### Band gap, bulk modulus and Young's modulus for a set of crystals that contain aluminium

The calculations used PBEsol in VASP and cover 11 crystals that contain aluminium. For each, the table gives the band gap, bulk modulus and Young's modulus. PBEsol usually gives band gaps that are smaller than those measured. Calculations of this kind do not show whether all of these crystals can be made. Some of them exist only on paper.

\begin{tabular}{lrrrr}
\hline
crystal & structure & band gap (eV) & bulk modulus (GPa) & Young's modulus (GPa) \\
\hline
AlSb & NiAs type & 0.0 & 66.6 & 58 \\
AlGaIn2As3P & Pmm2 & 0.4 & 65.7 & 88 \\
AlGaSbP & Pmm2 & 0.2 & 65.9 & 94 \\
AlH3 & R-3c & 2.4 & 38.4 & 101 \\
Li4Al4Si3Ge & P-43m & 0.0 & 64.4 & 125 \\
Al8Pt5Ru3 & Pm-3m & 0.0 & 214.3 & 135 \\
AlGa2BP4 & P-42m & 1.0 & 99.5 & 154 \\
BaAl2C2 & P-3m1 & 0.0 & 111.2 & 201 \\
V2Al & I4/mmm & 0.0 & 159.5 & 243 \\
Al3NiRhRu & P4mm & 0.0 & 199.3 & 284 \\
Al4CoRh2Ru & P4mm & 0.0 & 209.3 & 305 \\
\hline
\end{tabular}

On the whole, the bulk modulus and the Young's modulus rise together, with a higher bulk modulus mostly matching a higher Young's modulus. A departure from this pattern appears for AlSb and AlH3. The bulk modulus is higher for AlSb (66.6 GPa) than for AlH3 (38.4 GPa), yet the Young's modulus is lower for AlSb (58 GPa) than for AlH3 (101 GPa). Of all crystals listed, Al4CoRh2Ru has the highest Young's modulus (305 GPa), while AlSb has the lowest Young's modulus (58 GPa). The 3 crystals that contain ruthenium have a mean Young's modulus of 241 GPa, compared with 133 GPa for the others.